# Calculated volume per atom and density of crystals that contain copper

Below are 16 crystals that contain copper with their volume per atom and density. We computed them with PBE+D3, using CP2K. The mean atomic mass was not computed. It is taken from each formula.

```
crystal               mean atomic mass (u)  volume per atom (Å³)  density (g/cm³)
LaCuSb2 (P4/nmm)                     111.5                 24.82              7.5
Zn4In2CuAgSe8 (Amm2)                  80.9                 24.52              5.5
CuAg2TeS3I (Cm)                       78.7                 24.43              5.4
AlInCu2Se4 (I-4)                      73.1                 23.17              5.2
SrCuPbO3 (Imm2)                       67.7                 15.23              7.4
In2CuAgS4 (I-4)                       66.2                 22.74              4.8
CuAgAs2S2 (Pmn2_1)                    64.2                 21.21              5.0
La2CuO4 (I4/mmm)                      57.9                 14.53              6.6
Cu3SbP2Cl2 (Fmm2)                     55.7                 20.41              4.5
AlCu3 (Cu3Au type)                    54.4                 11.99              7.5
CuSnO2 (P4/nmm)                       53.6                 14.98              5.9
AlInCu2S4 (I-4)                       49.6                 19.74              4.2
GaCuCl4 (Cmmm)                        45.8                 21.05              3.6
CuSeCN (R3m)                          42.1                 19.60              3.6
LiCuS (P6_3/mmc)                      34.2                 14.37              3.9
NaCuO (P4/mmm)                        34.2                 14.77              3.8
```

Crystals with a higher mean atomic mass mostly have a larger volume per atom as well. Compare La2CuO4 and GaCuCl4. La2CuO4 has a higher mean atomic mass (57.9 u, against 45.8 u for GaCuCl4), but a smaller volume per atom (14.53 Å³, against 21.05 Å³). LaCuSb2 has the largest volume per atom, at 24.82 Å³. AlCu3 has the smallest volume per atom, at 11.99 Å³. The mean volume per atom is 14.88 Å³ for the 4 crystals that contain oxygen and 20.67 Å³ for the rest.